## Table of band gaps for crystals of space group I4_1/amd that contain oxygen

We consider 7 crystals of space group I4_1/amd that contain oxygen. Their band gaps were computed in FLEUR at the PBEsol level and are listed below. The mean atomic mass is not a result of the calculations. It follows directly from the formula.

```
crystal  band gap (eV)  mean atomic mass (u)
HfO2               4.4                 70.16
LuPO4              6.0                 44.99
RuO2               0.0                 44.36
GeO2               2.4                 34.88
VO2                0.0                 27.65
ScPO4              4.7                 23.32
SnO2               1.5                 50.24
```

Here the mean atomic mass does not follow the band gap in any clear way.